MACE calculations with MACE-MPA-0 supplied the elastic constant C12, lattice parameter a and elastic constant C11 of the 12 crystals with the fluorite structure tabulated below.

| crystal | C12 (GPa) | a (Å) | C11 (GPa) |
|---|---|---|---|
| SrI2 | 10.49 | 8.05 | 52.4 |
| CoCu2 | 84.82 | 5.60 | 94.5 |
| NbH2 | 195.69 | 4.55 | 301.7 |
| SrCl2 | 19.82 | 7.03 | 71.7 |
| HfO2 | 81.11 | 5.07 | 581.6 |
| SrBr2 | 12.81 | 7.44 | 58.0 |
| NiPt2 | 164.38 | 5.77 | 198.4 |
| AlGa2 | 41.87 | 6.24 | 44.3 |
| AuSn2 | 53.95 | 6.80 | 95.8 |
| MgF2 | 15.41 | 4.97 | 266.9 |
| AuSb2 | 68.17 | 6.84 | 83.8 |
| HgF2 | 72.39 | 5.67 | 139.2 |

In this set the elastic constant C12 is highest for NbH2 (195.69 GPa) and lowest for SrI2 (10.49 GPa). A larger lattice parameter a goes, on the whole, with a lower elastic constant C12.

NiPt2 runs against this tendency: its lattice parameter a of 5.77 Å is larger than that of MgF2 (4.97 Å), yet its elastic constant C12, 164.38 GPa, is higher than the 15.41 GPa of MgF2. NiPt2 and HgF2 have nearly the same lattice parameter a, 5.77 Å and 5.67 Å, but clearly different elastic constants C12, 164.38 GPa and 72.39 GPa. A mean elastic constant C12 of 14.37 GPa holds for the 3 crystals that contain strontium. For the remaining crystals it is 86.42 GPa. With each step down the group, the elastic constant C12 decreases: SrCl2 19.82 GPa, SrBr2 12.81 GPa, SrI2 10.49 GPa.